Point defects in crystals that contain cobalt: maximum atomic spin moment and change in volume per atom

Below are 6 point defects in crystals that contain cobalt. For each, maximum atomic spin moment and change in volume per atom were computed with PBE in SIESTA.

```
crystal    crystal structure                                           defect  max. spin moment of an atom (μB)  change in volume (%)
Li6CoCl8               Fm-3m                       Zn-doped, cell of 30 atoms                             2.205                 −0.16
CoNiPd2               P4/mmm                                           25% Cu                             2.051                  0.26
NbCoPb                  Imm2  12.5% Fe, +3% biaxial strain in the (110) plane                             1.225                  0.28
Co                       fcc                                         12.5% Mn                             2.694                  1.44
Fe2Co3Ni3              P-4m2                                         16.7% Pd                             2.925                  3.14
LaCo2Ge2              I4/mmm                                           25% Bi                             0.873                  8.83
```

Across these rows, maximum atomic spin moment and change in volume per atom vary without a clear pattern.